For 9 crystals of space group I-4m2, the birefringence and bulk modulus were calculated with PBEsol in VASP. The results follow.

```
crystal,"birefringence, extraordinary less ordinary index",bulk modulus (GPa)
NbVBi2O8,0.3026,122.1
Sc3Ga5N8,0.0092,165.7
ScNbSiGeO8,0.0762,214.2
ScNbGe2O8,0.1288,206.6
LaNbSi2O8,0.0856,185.7
Mg3Se2S,0.0007,51.3
ScTaO4,-0.0864,177.2
YScP2O8,0.1344,153.2
Mg3TeSe2,0.0040,43.6
```

Within this set, the bulk modulus does not follow the birefringence in any recognizable way. Of all entries, NbVBi2O8 has the highest birefringence, at 0.3026. ScTaO4 has the lowest, at -0.0864.